Crystals that contain cadmium: Poisson's ratio and transverse speed of sound

The table below lists the Poisson's ratio and transverse speed of sound of 6 crystals that contain cadmium, as calculated with rVV10 in the unnamed plane-wave code.

| crystal | Poisson's ratio | transverse speed of sound (km/s) |
|---|---|---|
| SrCdPF (P4/nmm) | 0.282 | 2.351 |
| ZnCdC2N4 (P-3m1) | 0.396 | 2.268 |
| ZnCdC2N4 (R-3m) | 0.399 | 2.227 |
| CdTe (rock salt) | 0.325 | 1.664 |
| CaCdPF (P4/nmm) | 0.320 | 2.325 |
| La2MnCdO6 (R-3) | 0.381 | 2.291 |

ZnCdC2N4 (R-3m) stands at the upper end of the range, with a Poisson's ratio of 0.399, and SrCdPF at the lower end, with 0.282. The Poisson's ratio and the transverse speed of sound move in opposite directions in most cases, though not in every pair of crystals. ZnCdC2N4 (P-3m1) departs from this tendency. Its Poisson's ratio is higher than that of CdTe (0.396 against 0.325), yet its transverse speed of sound is higher (2.268 km/s against 1.664 km/s).